## Calculated minimum direct gap and formation energy of crystals of three elements

I calculated the minimum direct gap and formation energy of 12 crystals of three elements with r2SCAN, using VASP, and collect the results in the table below.

| crystal | structure | minimum direct gap (eV) | formation energy (eV/atom) |
|---|---|---|---|
| Li3PS4 | I-42m | 3.309 | -1.098 |
| Hf2N2O | C2/m | 2.694 | -2.514 |
| Ca2MgS3 | Immm | 3.663 | -2.158 |
| MgSiN2 | P-6m2 | 1.197 | 0.385 |
| BiOF | R-3m | 3.636 | -1.946 |
| LaSiO | R-3m | 0.875 | -2.337 |
| LuNiP | half-Heusler | 1.265 | -1.040 |
| Zn7CdO8 | P3m1 | 0.559 | -1.580 |
| SiC2N4 | Pn-3m | 4.821 | -0.284 |
| ZrSO | P4/nmm | 1.189 | -2.807 |
| NaNbO3 | R3m | 3.856 | -2.776 |
| ZnSnO3 | R32 | 1.927 | -1.745 |

The minimum direct gap and the formation energy show no consistent relation across these crystals. I find the highest formation energy for MgSiN2 (0.385 eV/atom) and the lowest formation energy for ZrSO (-2.807 eV/atom). A similar minimum direct gap does not imply a similar formation energy here. The minimum direct gap of MgSiN2 is 1.197 eV and that of ZrSO is 1.189 eV, but their formation energies are 0.385 eV/atom and -2.807 eV/atom. The 7 crystals that contain oxygen have a mean formation energy of -2.244 eV/atom, compared with -0.839 eV/atom for the remaining ones.